You'll find 9 point defects in crystals that contain oxygen listed below together with their defect formation energy and outward shift of the neighbours, each calculated with vdW-DF-cx using SIESTA.

| crystal | crystal structure | defect | defect formation energy (eV) | mean outward shift of neighbours (Å) |
|---|---|---|---|---|
| ZrTi2Pb3O9 | Pm | Zr-on-Ti antisite (5-fold site), cell of 30 atoms | −0.4 | 0.094 |
| NiSnCl2O2 | Pmm2 | Ni vacancy, cell of 23 atoms | 1.3 | 0.192 |
| Sn3PbO8 | Cmmm | O vacancy (site 2 of 3), cell of 23 atoms | 2.4 | −0.094 |
| Ba2TiPbO6 | Fm-3m | O vacancy, cell of 29 atoms | 2.5 | −0.162 |
| LiCu3O2 | R-3m | Li vacancy, cell of 23 atoms | 2.8 | −0.217 |
| Li8PbO6 | R-3 | O vacancy, cell of 29 atoms | 3.6 | 0.184 |
| NiO | P4_2/mmc | O vacancy, cell of 31 atoms | 3.6 | −0.145 |
| KCaCO3F | P-6m2 | K vacancy, cell of 27 atoms | 5.1 | 0.130 |
| MgZn2O3 | I-4m2 | O vacancy (next to 2 Mg and 2 Zn), cell of 29 atoms | 5.3 | −0.130 |

The outward shift of the neighbours is largest for the Ni vacancy in NiSnCl2O2, at 0.192 Å, and smallest for the Li vacancy in LiCu3O2, at −0.217 Å. The defect formation energy and the outward shift of the neighbours seem to vary quite independently of each other in these crystals. All defects here are neutral, with energies given for exchange of atoms with the pure elements.